Point defects in crystals that contain germanium: maximum atomic spin moment and distance to the site's neighbours

The table below lists the maximum atomic spin moment and distance to the site's neighbours of 10 point defects in crystals that contain germanium. I calculated all values with PBEsol in VASP.

```
crystal,crystal structure,defect,max. spin moment of an atom (μB),mean distance to neighbours (Å)
MgGeN2,P3m1,"Fe-doped, +2% biaxial strain in the (0001) plane, cell of 36 atoms",2.8,1.72
Si3GeO8,C2,"Ga-doped, cell of 24 atoms",0.1,1.82
Si3Ge3N8,Pm,6.25% O,0.3,1.87
GeO2,Pbcn,"N-doped, cell of 24 atoms",0.6,1.92
HfZn2GeO6,R3,"V-doped, cell of 40 atoms",1.0,1.94
Mg2GeSnO6,R3,"In-doped, cell of 40 atoms",0.1,2.17
NiIrGe,P4/nmm,12.5% Co,0.9,2.56
Gd2Zn6Ge3,P-62m,16.7% Li,6.8,2.59
Co3GeSnS2,R-3m,"Li-doped, cell of 28 atoms",0.0,2.74
VGe3,Pm-3n,16.7% Si,1.3,2.88
```

The largest distance to the site's neighbours in the table belongs to VGe3 with 16.7% Si (2.88 Å), the smallest to Fe-doped MgGeN2 (1.72 Å). Among these crystals, knowing the maximum atomic spin moment tells me little about the distance to the site's neighbours. I split the table into the 4 crystals that contain oxygen and the remaining ones. Their mean distances to the site's neighbours are 1.96 Å and 2.39 Å.